### Table of minimum optical phonon frequency, density and band gap: crystals of space group Pm

The following table gives minimum optical phonon frequency, density and band gap for 10 crystals of space group Pm. These are calculated values, obtained with the unnamed plane-wave code at the PBEsol level. Unlike the other columns, the mean atomic mass is fixed by the formula and not calculated.

| crystal | min. optical phonon at Γ (cm⁻¹) | density (g/cm³) | mean atomic mass (u) | band gap (eV) |
|---|---|---|---|---|
| Ta2RuCN2 | -42.4 | 12.4 | 84 | 0.0 |
| Ga2In2As3N | 42.0 | 5.8 | 76 | 0.0 |
| Ta3VS10 | -30.0 | 4.1 | 65 | 0.5 |
| HfTi2MoSi4 | 135.3 | 6.7 | 60 | 0.0 |
| Al6Sb3As2P | 47.9 | 3.9 | 59 | 0.5 |
| Zr2TiPdSi4 | 82.2 | 5.9 | 56 | 0.0 |
| Zn3CdSO3 | 41.7 | 5.5 | 49 | 0.2 |
| Sc4AlInN6 | 135.7 | 5.1 | 34 | 0.8 |
| Al5Ga3N8 | 120.8 | 4.4 | 29 | 3.2 |
| GaAl3N4 | 171.1 | 4.0 | 26 | 3.5 |

There is a general tendency for the density to be lower where the band gap is larger. Al5Ga3N8 and Al6Sb3As2P are an exception: the band gap of Al5Ga3N8 is larger (3.2 eV against 0.5 eV), but its density of 4.4 g/cm³ is higher than that of Al6Sb3As2P (3.9 g/cm³). Splitting the table, the 3 crystals that contain gallium give a mean band gap of 2.2 eV and the others 0.3 eV.

The phonon table reports imaginary frequencies as negative numbers. A structure showing such a value is not stable in the form considered.